For 8 crystals that contain strontium, we calculated the band gap on the k-point mesh and net spin moment per atom with r2SCAN, using VASP, and the results are collected in the table below. The calculations start from structures that had already been relaxed with PBE+U. Gaps under 0.1 eV are given as zero. The mean atomic mass is included for reference and is obtained from the formula alone, not from the calculations. It should be kept in mind that the calculations say nothing about whether each of these crystals can actually be made, and some are known only on paper.

| crystal | structure | gap on the k-point mesh (eV) | net moment per atom (μB) | mean atomic mass (u) |
|---|---|---|---|---|
| Sr4MnRe2O12 | R3m | 0.5 | 0.26 | 51.04 |
| Sr2VSbO6 | P-1 | 0.8 | 0.00 | 44.39 |
| SrLaMn4O7 | P2_1 | 0.4 | 0.08 | 42.94 |
| Sr2Ni2O5 | Pbam | 0.0 | 0.24 | 41.40 |
| Sr5Cr3Ni2O14 | C2/m | 0.1 | 0.17 | 38.98 |
| SrYV3O7 | Cmm2 | 0.6 | 0.00 | 36.78 |
| Sr2Ca2Fe9O17 | C2 | 0.0 | 0.47 | 34.33 |
| SrV4O8 | C2/m | 0.0 | 0.14 | 32.26 |

There is a broad tendency for the net spin moment per atom to be smaller in crystals whose band gap on the k-point mesh is larger. The trend does not hold for Sr4MnRe2O12 and SrV4O8. Although the band gap on the k-point mesh of Sr4MnRe2O12, 0.5 eV, is larger than that of SrV4O8, 0.0 eV, its net spin moment per atom is larger, at 0.26 μB against 0.14 μB. Averaged over the 3 crystals that contain vanadium, the band gap on the k-point mesh is 0.5 eV, compared with 0.2 eV for the remaining ones.